Point defects in crystals that contain antimony: calculated substitution energy and density of states near the Fermi level

Below, 7 point defects in crystals that contain antimony are listed together with their substitution energy and density of states near the Fermi level, which were obtained from r2SCAN+rVV10 calculations in the unnamed plane-wave code.

```
crystal      crystal structure                      defect  substitution energy (eV)  DOS within 0.4 eV of the Fermi level (states/eV per atom)
Ge2Sb2Te5                P-3m1  Li-doped, cell of 36 atoms                     −1.45                                                       0.15
Ge3Sb2Se6                  R3m  Si-doped, cell of 33 atoms                      0.10                                                       0.13
InGe2SbTe5                P3m1   I-doped, cell of 36 atoms                     −0.13                                                       0.28
ScGaInSb3                 I4mm  Hg-doped, cell of 30 atoms                      0.58                                                       0.43
Ge2SnSb2Te6                R3m  Cu-doped, cell of 33 atoms                      0.08                                                       0.16
Sb                        R-3m  Ni-doped, cell of 32 atoms                      1.21                                                       0.33
ScGeSbTe4                  R3m  Mg-doped, cell of 28 atoms                     −2.14                                                       0.11
```

Where the substitution energy is higher, the density of states near the Fermi level is mostly higher too. This tendency is not followed by Si-doped Ge3Sb2Se6 and I-doped InGe2SbTe5. Although Si-doped Ge3Sb2Se6 has the higher substitution energy (0.10 eV, compared with −0.13 eV for I-doped InGe2SbTe5), its density of states near the Fermi level of 0.13 states/eV per atom is lower than the 0.28 states/eV per atom of I-doped InGe2SbTe5. Of all entries, Hg-doped ScGaInSb3 has the highest density of states near the Fermi level, at 0.43 states/eV per atom, while Mg-doped ScGeSbTe4 has the lowest, at 0.11 states/eV per atom. The energies listed are those of neutral defects, with the atoms added or removed taken from or given to the pure elements.